Calculation of maximum atomic spin moment, volume per atom and density for crystals that contain germanium

The maximum atomic spin moment, volume per atom and density of 11 crystals that contain germanium have been calculated with PBEsol, using the unnamed code. The results are collected in the following table.

```
crystal      structure  max. spin moment of an atom (μB)  volume per atom (Å³)  density (g/cm³)
FeGe2           P4/mmm                               0.2                14.104            7.893
Co8Si3Ge            Pm                               0.3                10.457            8.315
CoNiGe2         P4/mmm                               0.5                12.200            8.945
Mn2SiGe           P2_1                               1.1                11.818            7.398
CrFeCoGe         F-43m                               1.7                11.197            8.876
YHf3Mn3Ge6        P6mm                               2.0                17.025            9.191
Mn3Co2PtGe6       Cmmm                               2.0                14.627            8.643
FeCo3Ni3Ge        P4mm                               2.5                10.737            9.305
Mn2ZnCoGe2       P-6m2                               2.5                12.574            8.352
MnPdGe           P-62m                               3.3                14.215            9.111
MnPtGe        P6_3/mmc                               3.4                14.447           12.362
```

For MnPtGe a maximum atomic spin moment of 3.4 μB was obtained, the largest in the set, and for FeGe2 one of 0.2 μB, the smallest. Crystals with a larger maximum atomic spin moment tend to have a higher density as well. One exception is given by Mn2ZnCoGe2, whose maximum atomic spin moment (2.5 μB) is larger than that of CoNiGe2 (0.5 μB) while its density (8.352 g/cm³) is lower than that of CoNiGe2 (8.945 g/cm³). The mean maximum atomic spin moment is 2.4 μB for the 6 crystals that contain manganese and 1.0 μB for all others.